**Computed work function and density of states near the Fermi level in films that contain titanium**

The values in this table were calculated, not taken from elsewhere: work function and density of states near the Fermi level for 7 films that contain titanium, from MS2 runs in GPAW. The crystal structures had been relaxed with PBEsol before these calculations.

```json
[
  {"crystal": "TiMo(010)", "crystal structure": "Cmmm", "film": "13.9 Å", "work function (eV)": 4.753, "DOS within 0.2 eV of the Fermi level (states/eV per atom)": 1.109},
  {"crystal": "Ti3Se2S(100)", "crystal structure": "–", "film": "10 Å, S at the surface", "work function (eV)": 4.729, "DOS within 0.2 eV of the Fermi level (states/eV per atom)": 0.771},
  {"crystal": "TiSe(100)", "crystal structure": "–", "film": "10 Å, Se at the surface", "work function (eV)": 4.750, "DOS within 0.2 eV of the Fermi level (states/eV per atom)": 0.762},
  {"crystal": "TiZn3(111)", "crystal structure": "Cu3Au type", "film": "11.1 Å", "work function (eV)": 3.915, "DOS within 0.2 eV of the Fermi level (states/eV per atom)": 0.742},
  {"crystal": "TiTaSi2(11-20)", "crystal structure": "P-6m2", "film": "5.8 Å", "work function (eV)": 3.493, "DOS within 0.2 eV of the Fermi level (states/eV per atom)": 0.725},
  {"crystal": "HfTiGe2(010)", "crystal structure": "Amm2", "film": "7.6 Å", "work function (eV)": 3.897, "DOS within 0.2 eV of the Fermi level (states/eV per atom)": 0.719},
  {"crystal": "TiGe2(100)", "crystal structure": "Fddd", "film": "3.7 Å", "work function (eV)": 4.043, "DOS within 0.2 eV of the Fermi level (states/eV per atom)": 0.568}
]
```

The lowest density of states near the Fermi level belonged to TiGe2(100) (0.568 states/eV per atom) and the highest density of states near the Fermi level to TiMo(010) (1.109 states/eV per atom). There was a general tendency for a larger work function to go with a higher density of states near the Fermi level. One exception was TiGe2(100): its work function was larger than that of TiTaSi2(11-20) (4.043 eV against 3.493 eV), yet its density of states near the Fermi level was lower (0.568 states/eV per atom against 0.725 states/eV per atom).